## Calculated Poisson's ratio and shear modulus for crystals of space group Pmmm that contain ruthenium

The following 19 crystals of space group Pmmm that contain ruthenium were calculated with PET-OMat-S in UPET, and the table reports their Poisson's ratio and shear modulus.

| crystal | Poisson's ratio | shear modulus (GPa) |
|---|---|---|
| TiCoRuMo | 0.401 | 42 |
| Ta2Al3Ru3 | 0.367 | 56 |
| NbCoRuMo | 0.362 | 70 |
| TiTaPtRu | 0.347 | 74 |
| Al4NiPt2Ru | 0.345 | 63 |
| NiCuRu2 | 0.342 | 80 |
| Ti2TaRuO8 | 0.315 | 91 |
| Hf2RuWN4 | 0.312 | 113 |
| Al4NiPtIrRu | 0.306 | 85 |
| CoNiPdRu | 0.302 | 86 |
| Ta2Ni3Ru3 | 0.296 | 113 |
| CoNiPtRu | 0.289 | 103 |
| Ru3W | 0.286 | 144 |
| NbCoRhRu | 0.274 | 124 |
| NiRhRu2 | 0.272 | 138 |
| Co3Ni2IrRu2 | 0.270 | 115 |
| Al8Co3Ru5 | 0.270 | 100 |
| Al4NiIr2Ru | 0.259 | 115 |
| Fe2PdRu | 0.203 | 89 |

The Poisson's ratio is highest for TiCoRuMo and lowest for Fe2PdRu, with values of 0.401 and 0.203 respectively. Crystals with a higher shear modulus tend to have a lower Poisson's ratio, although the trend is not without exceptions. Ru3W and Fe2PdRu run counter to this tendency. Ru3W has the higher shear modulus of the two, 144 GPa against 89 GPa, but a higher Poisson's ratio, 0.286 against 0.203. Calculations of this kind do not show whether all of these crystals can be made, and some of them exist only on paper.